# Crystals of space group I-4m2: Poisson's ratio and elastic constant C13

Calculations with Stillinger-Weber in LAMMPS 22 Jul 2025 gave the Poisson's ratio and elastic constant C13 shown here. The set covers 6 crystals of space group I-4m2. The mean atomic mass is not a calculated result. It follows from the formula. Calculations like these do not tell whether a crystal can actually be made. Several of the crystals here exist only on paper.

\begin{tabular}{lrrr}
\hline
crystal & Poisson's ratio & mean atomic mass (u) & C13 (GPa) \\
\hline
ZnHg2Te3 & 0.3443 & 141.56 & 36.4 \\
Cd3Se2S & 0.2457 & 87.87 & 37.2 \\
Cd2HgSeS2 & 0.2762 & 94.75 & 43.7 \\
Zn2HgTe2Se & 0.3360 & 110.92 & 48.3 \\
Zn2HgS3 & 0.3705 & 71.25 & 62.0 \\
Zn5Te2SeS2 & 0.3292 & 72.52 & 65.5 \\
\hline
\end{tabular}

Top of the range in Poisson's ratio: Zn2HgS3, 0.3705. Bottom: Cd3Se2S, 0.2457. Plotted against the elastic constant C13, the Poisson's ratio shows no clear pattern. Group 1: the 3 crystals that contain tellurium, mean Poisson's ratio 0.3365. Group 2: all others, mean Poisson's ratio 0.2975.